Calculated change in volume per atom, distance to the site's neighbours and maximum gap near the Fermi level of point defects in crystals that contain sulfur

We calculated the change in volume per atom, distance to the site's neighbours and maximum gap near the Fermi level of 7 point defects in crystals that contain sulfur. The method was rev-vdW-DF2. The calculations ran in VASP.

| crystal | crystal structure | defect | change in volume (%) | mean distance to neighbours (Å) | max. gap near the Fermi level (eV) |
|---|---|---|---|---|---|
| WMoS4 | P-6m2 | 2.78% Cl | -0.2 | 2.504 | 0.740 |
| GaS | P6_3/mmc | Se-doped, cell of 32 atoms | 1.0 | 2.452 | 1.489 |
| SnS2 | P6_3mc | 25% Se | -1.8 | 2.559 | 0.712 |
| SiSn2S4 | P2_1/c | Au-doped, cell of 28 atoms | 0.0 | 2.477 | 1.036 |
| W2Te2SeS | P3m1 | Sb-doped, cell of 24 atoms | -0.2 | 2.788 | 0.485 |
| NbInTl4S6 | Cm | 8.33% P | -0.6 | 2.353 | 0.624 |
| Sb4Se3S3 | Pm | 16.7% As | -0.6 | 2.746 | 0.466 |

The maximum gap near the Fermi level and the change in volume per atom tend to rise together. There may be exceptions. Compare SnS2 with 25% Se with Sb-doped W2Te2SeS. SnS2 with 25% Se has a maximum gap near the Fermi level of 0.712 eV, Sb-doped W2Te2SeS one of 0.485 eV. Still, SnS2 with 25% Se has a smaller change in volume per atom, with -1.8 % against -0.2 %. No crystal in the table has a maximum gap near the Fermi level above that of Se-doped GaS, which is 1.489 eV. No crystal has one below that of Sb4Se3S3 with 16.7% As, which is 0.466 eV.